Crystals that contain manganese, calculated density of states near the Fermi level, maximum atomic spin moment and degree of spin polarisation near the Fermi level

Calculated with r2SCAN in VASP 6.6.1: density of states near the Fermi level, maximum atomic spin moment and degree of spin polarisation near the Fermi level for 9 crystals that contain manganese. Geometries come from an earlier relaxation with PBEsol. Mean atomic mass is taken from the formula alone.

```
crystal             mean atomic mass (u)  DOS within 0.2 eV of the Fermi level (states/eV per atom)  max. spin moment of an atom (μB)  degree of spin polarisation (%)
MnFe2Ni3 (P2/m)                       57                                                        0.6                              3.44                            50.52
MnAu5 (Cmmm)                         173                                                        0.3                              4.25                            19.15
Mn3In2Ru3C2 (P4mm)                    72                                                        0.5                              3.26                            25.35
Mn4Al5Fe (P4/mmm)                     41                                                        0.6                              2.66                            50.55
MnFeNi5Pt (Pmm2)                      75                                                        0.5                              3.69                            37.11
MnFe3 (Cmmm)                          56                                                        0.6                              2.52                            34.19
MnPd6Pt (P4/mmm)                     111                                                        1.1                              4.15                            41.75
BaMn2SnO6 (P4/mmm)                    46                                                        0.2                              3.14                            91.45
MnFeNi5Pt (Pmmm)                      75                                                        0.5                              3.69                            37.63
```

The largest maximum atomic spin moment belongs to MnAu5 (4.25 μB), the smallest maximum atomic spin moment to MnFe3 (2.52 μB). A larger maximum atomic spin moment generally goes with a higher mean atomic mass here, though not in every case. One exception: the maximum atomic spin moment of MnFe2Ni3 is larger than that of Mn3In2Ru3C2, 3.44 μB against 3.26 μB, yet its mean atomic mass, 57 u, is lower than 72 u. Mean maximum atomic spin moment: 3.84 μB for the 3 crystals that contain platinum, 3.21 μB for the others.